Calculated values of density, band gap and formation energy for 9 crystals of space group R3m that contain chlorine are collected in the table. All calculations used PBE and were run in Quantum ESPRESSO.

\begin{tabular}{lrrr}
\hline
crystal & density (g/cm³) & band gap (eV) & formation energy (eV/atom) \\
\hline
Ca2ClF3 & 2.7 & 5.9 & -3.5579 \\
SrCaBr2Cl2 & 3.3 & 4.6 & -2.2910 \\
KLaBr2Cl2 & 3.3 & 3.8 & -2.1520 \\
Y2ClF & 4.0 & 0.0 & -1.9787 \\
KLiICl & 2.9 & 3.7 & -1.6108 \\
Cs2IrI3Cl3 & 4.4 & 0.0 & -1.0511 \\
BaHfGeCl & 6.4 & 0.0 & -0.7936 \\
Y2Ni3AsCl & 6.1 & 0.0 & -0.5609 \\
GaAgSbCl & 4.7 & 0.4 & -0.3206 \\
\hline
\end{tabular}

Ordered by density, the crystals fall roughly into the same order of formation energy. Compared with GaAgSbCl, BaHfGeCl has a higher density (6.4 g/cm³ against 4.7 g/cm³) but a lower formation energy (−0.7936 eV/atom against −0.3206 eV/atom), contrary to the trend. The lowest density, 2.7 g/cm³, belongs to Ca2ClF3, and the highest, 6.4 g/cm³, to BaHfGeCl.